Here are 8 crystals that contain ruthenium with their volume per atom and density. None of these numbers were measured. They come from SG4 calculations run in VASP 6.6.1. One column needs no calculation. The mean atomic mass comes straight from the formula.

| crystal | structure | mean atomic mass (u) | volume per atom (Å³) | density (g/cm³) |
|---|---|---|---|---|
| Al6Co2RhRu3 | Cmmm | 57.2 | 12.60 | 7.5 |
| AlRu | CsCl type | 64.0 | 13.18 | 8.1 |
| Al3NiCuRu | Amm2 | 50.7 | 13.01 | 6.5 |
| NbRuGe | P-6m2 | 88.9 | 15.08 | 9.8 |
| Al2PtRu | P4/mmm | 87.5 | 13.51 | 10.8 |
| Ti3Ru2Mo | P4/mmm | 73.6 | 14.55 | 8.4 |
| TaRuGe | P-6m2 | 118.2 | 15.07 | 13.0 |
| Al2RhRu | P4/mmm | 64.5 | 13.13 | 8.2 |

The mean atomic mass and the volume per atom tend to rise together. Where the mean atomic mass is higher, the volume per atom is usually larger too. Not every crystal fits. Al6Co2RhRu3 has a higher mean atomic mass than Al3NiCuRu, 57.2 u against 50.7 u. Yet its volume per atom is smaller, 12.60 Å³ against 13.01 Å³. At the top for volume per atom stands NbRuGe, with 15.08 Å³. At the bottom stands Al6Co2RhRu3, with 12.60 Å³. On average, the volume per atom is 13.09 Å³ for the 5 crystals that contain aluminium, and 14.90 Å³ for the others.